Crystals of space group F-43m that contain tin compared by formation energy, elastic constant C11 and shear modulus

The table below lists 6 crystals of space group F-43m that contain tin with their formation energy, elastic constant C11 and shear modulus, all calculated with LDA in GPAW.

```
crystal   formation energy (eV/atom)  C11 (GPa)  shear modulus (GPa)
LiAgPtSn                       −0.45        126                 18.8
LiMgAgSn                       −0.32         72                 20.9
MgAgPdSn                       −0.43        123                 27.1
LiZnPtSn                       −0.54        130                 29.1
MgCuPdSn                       −0.41        134                 31.7
LiMgRhSn                       −0.57        138                 49.1
```

Broadly speaking, the crystals whose formation energy is higher are the ones whose elastic constant C11 is lower. For MgCuPdSn against LiAgPtSn it works the other way: the higher formation energy belongs to MgCuPdSn (−0.41 eV/atom against −0.45 eV/atom), but the elastic constant C11 of MgCuPdSn is higher (134 GPa against 126 GPa). If we take only the 3 crystals that contain silver, the mean formation energy is −0.40 eV/atom. For the rest it is −0.51 eV/atom. Of all the crystals listed, LiMgAgSn has the highest formation energy at −0.32 eV/atom, while LiMgRhSn has the lowest at −0.57 eV/atom.